**Calculated effective electron mass and effective hole mass of crystals of four elements**

This entry collects the effective electron mass and effective hole mass of 18 crystals of four elements. The values are results of r2SCAN calculations performed with VASP 6.6.1. All structures used here were first relaxed with PBE. It should be understood that the mean atomic mass follows from the formula and is not a calculated result.

```
crystal             electron mass (mₑ)  mean atomic mass (u)  hole mass (mₑ)
AlGaSbAs (R3m)                    0.10                 73.35           0.131
Zn2CdHgSe4 (P-42m)                0.07                 94.96           0.166
CaBe2AsP (C2/m)                   0.44                 32.80           0.252
ScSnSe2I (I-4m2)                  0.22                 89.70           0.287
TaPb2BiO6 (Fm-3m)                 0.35                 90.03           0.345
AlGaPN (Pmc2_1)                   0.23                 35.42           0.404
YAlGa4N6 (P3m1)                   0.20                 39.90           0.669
TiSnPb2O6 (I4mm)                  0.73                 67.70           0.735
Mg2SiSnN4 (I-4)                   0.27                 31.43           1.095
Li2AlGaO4 (C2/m)                  0.47                 21.82           1.196
Si2GeSnO8 (Pmmm)                  0.31                 31.29           1.531
TiSi2SnO8 (P3)                    2.98                 29.23           1.570
Na6IBrO2 (P4/mmm)                 0.32                 37.67           1.624
Sc2AlInO6 (R3)                    0.50                 32.77           1.666
Hf2GeSnO8 (Cmm2)                  0.42                 56.36           1.833
VBi2SbO8 (P-1)                    0.56                 59.89           2.371
La2AlNiO6 (C2/m)                  1.65                 45.95           2.436
Sc2SnPbO6 (R3)                    0.81                 51.18           2.888
```

Of the crystals in the table, TiSi2SnO8 has the largest effective electron mass, at 2.98 mₑ, and Zn2CdHgSe4 the smallest, at 0.07 mₑ. A tendency is apparent: the effective electron mass is mostly larger in those crystals where the effective hole mass is larger. An exception is found in Mg2SiSnN4 and CaBe2AsP. The effective hole mass of Mg2SiSnN4 is larger (1.095 mₑ against 0.252 mₑ), but its effective electron mass, at 0.27 mₑ, is smaller than that of CaBe2AsP, at 0.44 mₑ. Na6IBrO2 and TiSnPb2O6 also run counter to the general trend: with 1.624 mₑ against 0.735 mₑ, Na6IBrO2 has the larger effective hole mass, while its effective electron mass (0.32 mₑ) is smaller than that of TiSnPb2O6 (0.73 mₑ).